Computed maximum atomic spin moment and density of states near the Fermi level across point defects in crystals that contain manganese

The table below lists the maximum atomic spin moment and density of states near the Fermi level of 9 point defects in crystals that contain manganese, all calculated with r2SCAN in the unnamed code. The crystal structures used here had been relaxed beforehand with PBE.

| crystal | crystal structure | defect | max. spin moment of an atom (μB) | DOS within 0.4 eV of the Fermi level (states/eV per atom) |
|---|---|---|---|---|
| TiMn2B6 | R-3m | H interstitial, cell of 37 atoms | 2.877 | 0.29 |
| KMn2As2 | I4/mmm | Cu-doped, cell of 25 atoms | 3.654 | 0.46 |
| MnCoNi6 | P4/mmm | Mn vacancy, cell of 31 atoms | 3.660 | 0.80 |
| Mn5Pt2Re | P4/mmm | Pt vacancy (next to 12 Mn), cell of 31 atoms | 3.807 | 0.76 |
| MnPt3 | Cu3Au type | Cr-doped, cell of 32 atoms | 4.117 | 0.76 |
| MnFePd6 | Fm-3m | Pd-on-Mn antisite, cell of 32 atoms | 4.162 | 0.73 |
| MnAu2 | I4/mmm | Ag-doped, cell of 27 atoms | 4.169 | 0.33 |
| MnHg | CsCl type | Hg vacancy, cell of 31 atoms | 4.262 | 0.48 |
| MnTe | NiAs type | N interstitial, cell of 37 atoms | 4.316 | 0.15 |

The density of states near the Fermi level and the maximum atomic spin moment do not appear to be related in any clear way for these crystals.